Computed distance to the site's neighbours and change in volume per atom across point defects in crystals that contain gallium

The distance to the site's neighbours and change in volume per atom of 8 point defects in crystals that contain gallium follow, all computed in SevenNet with SevenNet-0.

| crystal | crystal structure | defect | mean distance to neighbours (Å) | change in volume (%) |
|---|---|---|---|---|
| GaP | zinc blende | 6.25% Bi | 2.676 | 2.055 |
| Al4GaAs5 | Cm | Pb-doped, cell of 50 atoms | 2.777 | 1.988 |
| AlGaCu2S4 | I-4 | Cd-doped, cell of 32 atoms | 2.507 | 1.902 |
| Ga5In2P7 | Imm2 | 10% Hg | 2.548 | 1.742 |
| Sc2GaIn2N5 | Cm | O-doped, cell of 30 atoms | 2.368 | 0.774 |
| Al2GaN3 | P-3m1 | O-doped, cell of 48 atoms | 2.152 | 0.663 |
| ScAlGaInS6 | R3 | Mg-doped, cell of 40 atoms | 2.555 | 0.479 |
| CsGaRe2O6 | P4/mmm | 8.33% N | 1.851 | 0.432 |

The largest distance to the site's neighbours belongs to Pb-doped Al4GaAs5 (2.777 Å), the smallest to CsGaRe2O6 with 8.33% N (1.851 Å). Sorting by change in volume per atom roughly sorts by distance to the site's neighbours too: the larger the change in volume per atom, the larger the distance to the site's neighbours, on the whole. Compare Cd-doped AlGaCu2S4 with Mg-doped ScAlGaInS6: the change in volume per atom of Cd-doped AlGaCu2S4 is larger at 1.902 % (against 0.479 %), but its distance to the site's neighbours of 2.507 Å is smaller than the 2.555 Å of Mg-doped ScAlGaInS6.